### Lutetium-doped crystals: maximum gap near the Fermi level, distance to the site's neighbours and change in volume per atom

Below are maximum gap near the Fermi level, distance to the site's neighbours and change in volume per atom of 6 lutetium-doped crystals. All values come from PBEsol calculations in GPAW 26.7.0.

\begin{tabular}{lrrrrr}
\hline
crystal & crystal structure & defect & max. gap near the Fermi level (eV) & mean distance to neighbours (Å) & change in volume (\%) \\
\hline
CaH2 & Pnma & Lu-doped, cell of 24 atoms & 2.6 & 2.2005 & -2.111 \\
ZrPtGe & half-Heusler & Lu-doped, cell of 24 atoms & 1.2 & 2.7183 & 0.959 \\
SrAgSF & P4/nmm & Lu-doped, cell of 32 atoms & 1.1 & 2.2292 & -1.487 \\
InP & zinc blende & Lu-doped, cell of 32 atoms & 0.8 & 2.6192 & 0.842 \\
SnS2 & I4\_1/amd & Lu-doped, cell of 24 atoms & 0.8 & 2.6647 & 0.950 \\
TiPtGe & half-Heusler & Lu-doped, cell of 24 atoms & 0.8 & 2.6787 & 2.305 \\
\hline
\end{tabular}

The change in volume per atom and the distance to the site's neighbours largely follow each other: a larger change in volume per atom usually comes with a larger distance to the site's neighbours. The trend does not hold for Lu-doped TiPtGe and Lu-doped ZrPtGe. With 2.305 % against 0.959 %, the change in volume per atom of Lu-doped TiPtGe is larger, while its distance to the site's neighbours, 2.6787 Å against 2.7183 Å, is smaller. Of the crystals listed, Lu-doped ZrPtGe has the largest distance to the site's neighbours (2.7183 Å) and Lu-doped CaH2 the smallest distance to the site's neighbours (2.2005 Å).